This record gives calculated bulk modulus, elastic constant C33, volume per atom and elastic constant C13 for 14 crystals that contain tantalum. The calculations were run in UPET with PET-MAD-S 1.6.

```
crystal    structure  bulk modulus (GPa)  C33 (GPa)  volume per atom (Å³)  C13 (GPa)
TaVCN         P4/mmm                 289        614                  9.98     105.97
TaWC            P3m1                 292        493                 13.09     203.85
ScTaC2          R-3m                 219        437                 11.77     112.65
TiTa3C3          R3m                 238        433                 12.01     135.70
TaWMoP3         P3m1                 203        420                 14.88     150.73
TaMo3As4       P-6m2                 171        411                 16.50     109.49
Ta5MoC6        P-3m1                 263        382                 10.97     201.45
HfTa2C3        P-3m1                 246        363                 11.51     175.39
Zr2TaSiC4       P3m1                 171        321                 14.29     117.05
TaPdGe        P4/nmm                 153        317                 16.70     109.27
TaVRu2        P4/mmm                 201        305                 14.63     144.42
TiTaAl6        P-6m2                 107        177                 15.60      42.85
Ta3Nb         P4/mmm                 127        155                 18.20     114.81
LiTaNCl        P-6m2                  76         68                 13.18       6.31
```

As a rule, where the elastic constant C33 was higher, the bulk modulus was higher too. The trend did not hold for ScTaC2 compared with Ta5MoC6. Although ScTaC2 had the higher elastic constant C33 (437 GPa versus 382 GPa), its bulk modulus (219 GPa) was lower than that of Ta5MoC6 (263 GPa). Averaged over the 7 crystals that contain carbon, the bulk modulus was 245 GPa. For the rest it was 148 GPa.

Whether each of these crystals could be synthesised was outside what the calculations showed. Some had been proposed only on paper.